### Summary of band gaps for crystals that contain strontium

Below are 11 crystals that contain strontium. Their band gaps were calculated using TPSS as implemented in Quantum ESPRESSO 7.5. Relaxation of the structures had been done with r2SCAN ahead of these runs. The mean atomic mass is not a calculated result but follows from the formula.

\begin{tabular}{lrrr}
\hline
crystal & structure & mean atomic mass (u) & band gap (eV) \\
\hline
SrSi2 & P4\_132 & 47.9 & 0.000 \\
K2Sr8Si3S5 & Fmm2 & 56.9 & 0.000 \\
SrNbO3 & cubic perovskite & 45.7 & 0.000 \\
Cs2Sr8Si3S5 & Fmm2 & 67.3 & 0.000 \\
SrTiAl2O6 & P4/mmm & 28.5 & 0.481 \\
Sr3ZrTi2O9 & Cmmm & 39.6 & 2.372 \\
SrS & rock salt & 59.8 & 2.616 \\
SrO & rock salt & 51.8 & 3.454 \\
Sr2IBr2Cl & P3m1 & 82.9 & 3.543 \\
BaSrTaAlO6 & F-43m & 52.9 & 3.783 \\
Sr2TaAlO6 & Fm-3m & 47.9 & 3.804 \\
\hline
\end{tabular}

We see no obvious link between band gap and mean atomic mass in this set. The 3 crystals that contain silicon have a mean band gap of 0.000 eV, against 2.507 eV for the rest.